# Computed work function and density of states near the Fermi level: films that contain titanium

Below are work function and density of states near the Fermi level of 6 films that contain titanium. All values were calculated with BLYP in Quantum ESPRESSO. The crystal structures were relaxed beforehand with PBE.

\begin{tabular}{lrrrr}
\hline
crystal & crystal structure & film & work function (eV) & DOS within 0.2 eV of the Fermi level (states/eV per atom) \\
\hline
TiSi(100) & Pnma & 13.1 Å & 2.75 & 0.56 \\
TiN(110) & rock salt & 10.5 Å & 2.98 & 0.50 \\
TiAl(11-20) & WC type & 10.1 Å & 3.11 & 0.89 \\
TiTa2C3(010) & Immm & 8.9 Å & 3.35 & 0.26 \\
Ti2Ta3C5(001) & – & 11 Å, Ti at the surface & 3.66 & 0.41 \\
TiAl3(100) & I4/mmm & 11.5 Å & 3.96 & 0.66 \\
\hline
\end{tabular}

Of all crystals here, TiAl3(100) has the largest work function and TiSi(100) the smallest. Sorting by the work function leaves the density of states near the Fermi level without a clear pattern.